For 13 point defects in crystals that contain hydrogen, the outward shift of the neighbours, maximum shift of a host atom and defect formation energy given below were calculated with SevenNet-0 using SevenNet.

| crystal | crystal structure | defect | mean outward shift of neighbours (Å) | max. shift of a host atom (Å) | defect formation energy (eV) |
|---|---|---|---|---|---|
| LaH2F | P6/mmm | F vacancy, cell of 31 atoms | 0.078 | 0.081 | 5.38 |
| CsNaH2O2 | Pm | O vacancy (6-fold site), cell of 47 atoms | −1.190 | 1.195 | 3.64 |
| K2PtH6 | Fm-3m | K vacancy, cell of 35 atoms | 0.025 | 0.029 | 1.99 |
| Sr2AsH | P4/mmm | Sr vacancy, cell of 31 atoms | 0.196 | 0.294 | 1.87 |
| BaLiH3 | cubic perovskite | Li vacancy, cell of 39 atoms | 0.153 | 0.153 | 1.70 |
| LiHS | Pmc2_1 | H vacancy (site 1 of 2), cell of 23 atoms | 0.427 | 0.428 | 1.16 |
| NbH2 | fluorite | Nb vacancy, cell of 47 atoms | −0.082 | 0.082 | 1.14 |
| TiNbH4 | R-3m | Nb-on-Ti antisite, cell of 24 atoms | 0.070 | 0.117 | 0.85 |
| Si3H | – | H vacancy, sheet, cell of 31 atoms | −0.063 | 0.063 | 0.62 |
| Sr2MgH6 | P-3m1 | H vacancy, cell of 26 atoms | 0.179 | 0.419 | 0.47 |
| AgHF2 | R-3m | Ag vacancy, cell of 31 atoms | 0.207 | 0.208 | 0.38 |
| CaH2 | Pnma | H vacancy (4-fold site), cell of 23 atoms | 0.071 | 0.131 | −0.20 |
| InBiH6 | P4/mmm | H vacancy (next to 2 In), cell of 31 atoms | 0.033 | 0.477 | −0.24 |

The defect formation energy of these crystals shows no clear dependence on their maximum shift of a host atom. The highest defect formation energy, 5.38 eV, belongs to the F vacancy in LaH2F, the lowest, −0.24 eV, to the H vacancy in InBiH6.

The energies refer to neutral defects and to the exchange of atoms with the pure elements.